Formation energy, density and mean nearest-neighbour distance of crystals that contain antimony

For 6 crystals that contain antimony, the formation energy, density and mean nearest-neighbour distance were calculated with r2SCAN using VASP 6.6.1, and the results are collected in the table below.

| crystal | structure | formation energy (eV/atom) | density (g/cm³) | mean nearest-neighbour distance (Å) |
|---|---|---|---|---|
| AlInAu2Sb4 | P222 | 0.074 | 8.8 | 2.8258 |
| GaBi2SbTe6 | Cm | -0.001 | 6.8 | 2.8770 |
| Sb4Se3 | R-3m | -0.181 | 5.8 | 2.8601 |
| AlSb | wurtzite | -0.250 | 4.2 | 2.6748 |
| Al3Ga2In5Sb6As4 | Pm | -0.298 | 5.2 | 2.6193 |
| Al2In5Sb2As5 | R3m | -0.359 | 5.2 | 2.5929 |

The formation energy and the density broadly move together. A crystal with a higher formation energy will usually have a higher density, though not always. The trend does not hold everywhere. Compare AlSb and Al2In5Sb2As5, with a formation energy of -0.250 eV/atom and -0.359 eV/atom respectively. Although AlSb has the higher formation energy, its density of 4.2 g/cm³ is lower than the 5.2 g/cm³ found for Al2In5Sb2As5. The highest density here is that of AlInAu2Sb4, 8.8 g/cm³, and the lowest is found for AlSb, 4.2 g/cm³.